Formation energy, mean nearest-neighbour distance and density of crystals of 5 elements

I calculated the formation energy, mean nearest-neighbour distance and density of 20 crystals of 5 elements with vdW-DF-C09. The program used was SIESTA. The results are collected in the table. Unlike the other values, the mean atomic mass is not a result of the calculations. It is taken from the formula. These results do not prove that the crystals can be made. Some of the crystals exist only on paper.

```
crystal          structure  formation energy (eV/atom)  mean atomic mass (u)  mean nearest-neighbour distance (Å)  density (g/cm³)
Sr3CaZn2W2O12           P1                     -2.8988                 49.67                                2.049             6.73
K4AgAuSbAs              Cm                     -0.4643                 82.24                                2.988             4.58
Sr3LaTaAl3O12         Amm2                     -3.4624                 42.78                                2.051             6.20
TiAl8Co4NiPt2         Imm2                     -0.6210                 59.27                                2.484             7.59
Al8CoCuRh2Ru4         Cmmm                     -0.6995                 59.28                                2.545             7.48
Al8CoNiRh2Ru4         Cmmm                     -0.7394                 58.97                                2.545             7.53
CaZrSnPbO6           F-43m                     -2.4931                 55.32                                2.221             6.63
BaZrAl4SiGe3            Pm                     -0.2804                 58.25                                2.609             4.51
CaHfSnPbO6           F-43m                     -2.5248                 64.05                                2.213             7.76
BaZrAl4Si2Ge2         P2/m                     -0.2603                 53.79                                2.598             4.21
SrCaTiSnO6            Pmmm                     -2.9371                 39.03                                2.121             5.16
ZnCu2GeTe2Se2           P1                     -0.1197                 84.78                                2.468             5.65
GaSb3Te2SeS3            Cm                     -0.3677                 86.54                                2.706             5.59
Ba3LaTaAl3O12         Amm2                     -3.4106                 50.24                                2.099             6.88
ZrHf2TeSeS4             Cm                     -1.5964                 87.00                                2.581             6.05
SrCa3Zn2W2O12           P1                     -2.8870                 44.91                                2.027             6.30
Ca3LaTaAl3O12         Amm2                     -3.4094                 35.65                                2.011             5.35
GaSb3Te2Se2S2           Cm                     -0.3228                 91.23                                2.732             5.73
Al2Ga2In4Sb3As5         Cm                     -0.1852                 87.04                                2.568             5.10
BaSrZrTiO6            Pmm2                     -3.6078                 46.00                                2.120             5.69
```

- Of all crystals in the table, K4AgAuSbAs has the largest mean nearest-neighbour distance, at 2.988 Å. Ca3LaTaAl3O12 has the smallest mean nearest-neighbour distance, at 2.011 Å.
- The mean nearest-neighbour distance and the mean atomic mass seem to rise together. There may be exceptions to this.
- The trend does not hold for BaZrAl4SiGe3 and ZnCu2GeTe2Se2. BaZrAl4SiGe3 has a mean nearest-neighbour distance of 2.609 Å, while ZnCu2GeTe2Se2 has 2.468 Å. However, BaZrAl4SiGe3 has a mean atomic mass of 58.25 u, which is lower than the 84.78 u of ZnCu2GeTe2Se2.